The table lists work function and density of states near the Fermi level for 9 films with (010) faces that contain germanium. All values were obtained from PBE calculations in GPAW. The structures used here come from relaxations with PBEsol.

\begin{tabular}{lrrrr}
\hline
crystal & crystal structure & film & work function (eV) & DOS within 0.2 eV of the Fermi level (states/eV per atom) \\
\hline
NiPtGe2(010) & Pmc2\_1 & 6.0 Å & 4.7 & 0.6 \\
Co4SiGe3(010) & Cm & 9.1 Å & 4.7 & 0.8 \\
TiGe2(010) & – & 11 Å, Ge at the surface & 4.5 & 0.5 \\
CoPtGe2(010) & – & 7 Å, Co at the surface & 4.4 & 0.7 \\
Ni2SiGe(010) & Pmc2\_1 & 16.9 Å & 4.4 & 0.4 \\
W2MoSi5Ge(010) & Cm & 6.8 Å & 4.3 & 0.7 \\
Pt4Si2GePb(010) & – & 12 Å, Pb at the surface & 4.1 & 0.4 \\
ZrPtGe2(010) & – & 7 Å, Zr at the surface & 4.0 & 0.8 \\
Ca2AgGe(010) & Amm2 & 5.8 Å & 3.0 & 0.7 \\
\hline
\end{tabular}

No clear relation between work function and density of states near the Fermi level is apparent in this table.